# Crystals that contain tin: band gap and effective electron mass

Below are 7 crystals that contain tin with their band gap and effective electron mass. All values were calculated with WC using Quantum ESPRESSO. Before these calculations, each structure was relaxed with PBE.

```
crystal             band gap (eV)  electron mass (mₑ)
Ge5SnN8 (F-43m)               1.3               0.143
SiGeSn2O8 (Cmm2)              1.1               0.206
Mg2ZrSnO6 (P4/mmm)            0.7               0.245
Ca2ZrSnO6 (P4/mmm)            2.5               0.316
HfSi2SnO8 (I-4m2)             2.5               0.407
Ba2TiSnO6 (Amm2)              1.8               0.417
Ba2TiSnO6 (Fm-3m)             2.7               0.462
```

As a rule, a larger band gap goes with a larger effective electron mass, though not in every case. An exception: Ge5SnN8, with band gap 1.3 eV, has an effective electron mass of 0.143 mₑ, while Mg2ZrSnO6, with band gap 0.7 eV, has 0.245 mₑ. So Ge5SnN8 has the larger band gap, but its effective electron mass is smaller. With WC, calculated band gaps tend to fall below measured values.